Below are the gap between filled and empty levels, distance to the site's neighbours and change in volume per atom for 6 point defects in crystals that contain niobium, calculated with r2SCAN as implemented in VASP.

| crystal | crystal structure | defect | gap between filled and empty levels (eV) | mean distance to neighbours (Å) | change in volume (%) |
|---|---|---|---|---|---|
| NbCu3Se4 | P-43m | Hf-doped, cell of 32 atoms | 0.0 | 2.51 | 0.682 |
| TaNb2VN4 | Pmm2 | Ti-doped, cell of 32 atoms | 0.0 | 2.17 | -0.721 |
| YNbO4 | C2/c | Ta-doped, cell of 24 atoms | 4.1 | 1.90 | -0.072 |
| NbAlO4 | C2/m | 16.7% Sn | 1.0 | 2.05 | 0.938 |
| NaNbS2 | P6_3/mmc | Li-doped, cell of 32 atoms | 0.8 | 2.72 | -1.110 |
| TaNb3Sb2As2 | Pmm2 | 16.7% W | 0.0 | 2.74 | -1.119 |

On the whole, a larger gap between filled and empty levels goes along with a smaller distance to the site's neighbours in this set. One pair that goes against the trend is Li-doped NaNbS2 and Ti-doped TaNb2VN4. The gap between filled and empty levels is 0.8 eV for Li-doped NaNbS2 and 0.0 eV for Ti-doped TaNb2VN4, while the distance to the site's neighbours is 2.72 Å and 2.17 Å, so the distance to the site's neighbours of Li-doped NaNbS2 is larger despite its larger gap between filled and empty levels.